For 13 crystals that contain scandium, we collect here the volume per atom and shear modulus as obtained from PET-OMat-S calculations carried out in UPET.

| crystal | volume per atom (Å³) | shear modulus (GPa) |
|---|---|---|
| ScAlSb2 (P3m1) | 33.15 | 9.20 |
| SrScC4 (C2/m) | 14.61 | 33.98 |
| Sc5C3N (P6_3mc) | 15.66 | 42.13 |
| Sc3B5N8 (C2) | 10.23 | 55.66 |
| ScInN2 (P-6m2) | 14.41 | 62.29 |
| ScFe2 (cubic Laves) | 14.02 | 65.60 |
| ScGa2InN4 (Pm) | 13.45 | 68.66 |
| ScHfFe4 (F-43m) | 14.07 | 69.12 |
| Y2ScAl2N5 (C2/m) | 12.08 | 88.70 |
| Li4ScNbN4 (P2/m) | 9.74 | 108.61 |
| Sc3GaInN5 (Cm) | 11.52 | 108.67 |
| Sc4AlGaN6 (Cmmm) | 10.87 | 140.33 |
| ScAlB4 (Pmmm) | 9.16 | 141.06 |

Crystals with a larger volume per atom tend to have a lower shear modulus. Among the departures from this tendency is ScHfFe4. Its volume per atom of 14.07 Å³ exceeds the 10.23 Å³ of Sc3B5N8, whereas its shear modulus (69.12 GPa) is higher than the 55.66 GPa found for Sc3B5N8. Another exception is found in Sc4AlGaN6 and Li4ScNbN4. Here Sc4AlGaN6 has the larger volume per atom, 10.87 Å³ against 9.74 Å³ for Li4ScNbN4, while its shear modulus of 140.33 GPa is higher than that of Li4ScNbN4, which is 108.61 GPa.